# A table of density and elastic constant C13 for crystals of space group P-4m2

Listed in the table are the density and elastic constant C13 of 8 crystals of space group P-4m2, computed with MACE-MPA-0 using the MACE code.

```
crystal     density (g/cm³)  C13 (GPa)
Cd2SeO                  6.0         55
Si3Ge4Pb                5.1         44
Fe3Co2Pt7              16.0        188
Ga2AsP                  4.6         56
Mn2Au3Ir3              17.0        152
FeCo4Ni3                8.8        158
La2MoSbSe2              6.8         44
TlCuO2                  8.5         81
```

- At one end of the range is Mn2Au3Ir3, whose density is highest in the table at 17.0 g/cm³, and at the other end is Ga2AsP, whose density is lowest, at 4.6 g/cm³.
- The density follows the elastic constant C13 fairly well here. In most pairs of crystals, the one with the higher elastic constant C13 also has the higher density.
- Look at Ga2AsP and La2MoSbSe2 to see that the rule is not strict: Ga2AsP has a higher elastic constant C13 (56 GPa against 44 GPa), but a lower density (4.6 g/cm³ against 6.8 g/cm³).